The values of ionisation energy and electron affinity shown here for 11 films that contain aluminium come from r2SCAN calculations carried out in VASP. For the structures, we used geometries relaxed with PBEsol.

```
crystal             crystal structure                     film  ionisation energy (eV)  electron affinity (eV)
Al2O3(0001)                         –  13 Å, Al at the surface                    6.92                    1.23
AlP(110)                  zinc blende                   15.5 Å                    6.01                    4.47
Al3As2P(100)                    I-4m2                    5.9 Å                    5.66                    5.12
AlGa3As2P2(11-20)                 R3m                    5.9 Å                    5.51                    4.98
Al2GaIn3As3P3(010)                 Cm                   18.4 Å                    5.44                    4.08
AlGaSbAs(11-20)                  P3m1                    8.4 Å                    5.29                    3.87
Al5SbAs4(100)                   I-4m2                    8.2 Å                    5.24                    4.22
Al2In3Sb4As(11-20)                R3m                    4.4 Å                    5.23                    3.66
AlSb(110)                 zinc blende                   10.9 Å                    5.07                    4.36
InAlSb2(11-20)                    R3m                    6.7 Å                    4.95                    4.72
AlBN2(010)                     Pmn2_1                   10.1 Å                    4.80                    4.70
```

We see no consistent pattern between the ionisation energy and the electron affinity among these entries. The ionisation energy is highest for Al2O3(0001) and lowest for AlBN2(010), at 6.92 eV and 4.80 eV respectively. The 5 crystals that contain antimony have a mean ionisation energy of 5.16 eV, compared with 5.72 eV for the rest.